**Calculated formation energy, linear thermal expansion coefficient at 300 K and bulk modulus for crystals of space group Immm**

For 11 crystals of space group Immm, the formation energy, linear thermal expansion coefficient at 300 K and bulk modulus given here come from PET-OMAD-S calculations run in UPET.

| crystal | formation energy (eV/atom) | linear thermal expansion at 300 K (×10⁻⁶/K) | bulk modulus (GPa) |
|---|---|---|---|
| Rb6Te2Se | -1.00 | 31.83 | 13.4 |
| Rb6TeSe2 | -1.03 | 27.24 | 13.8 |
| Li9Bi2Sb | -0.60 | 37.99 | 29.4 |
| Li9BiSb2 | -0.63 | 37.40 | 31.1 |
| Ca5Se4S | -2.08 | 15.52 | 50.9 |
| Al8RuOs3 | -0.55 | 8.12 | 180.8 |
| TaPd2 | -0.50 | 9.39 | 215.6 |
| ZrHf2C3 | -0.98 | 5.81 | 223.6 |
| NbPt2 | -0.73 | 9.68 | 237.6 |
| TiNb2C3 | -0.76 | 7.25 | 261.2 |
| TiTa2C3 | -0.84 | 6.12 | 280.1 |

Li9Bi2Sb has the largest linear thermal expansion coefficient at 300 K in the table (37.99 ×10⁻⁶/K), and ZrHf2C3 has the smallest linear thermal expansion coefficient at 300 K (5.81 ×10⁻⁶/K). As a rule, though not strictly, the bulk modulus falls as the linear thermal expansion coefficient at 300 K rises in this table. Li9Bi2Sb and Rb6Te2Se go against this tendency: Li9Bi2Sb has the larger linear thermal expansion coefficient at 300 K (37.99 ×10⁻⁶/K against 31.83 ×10⁻⁶/K), yet its bulk modulus is higher (29.4 GPa against 13.4 GPa). For the 3 crystals that contain carbon, the mean linear thermal expansion coefficient at 300 K comes to 6.39 ×10⁻⁶/K, while the other crystals give 22.15 ×10⁻⁶/K.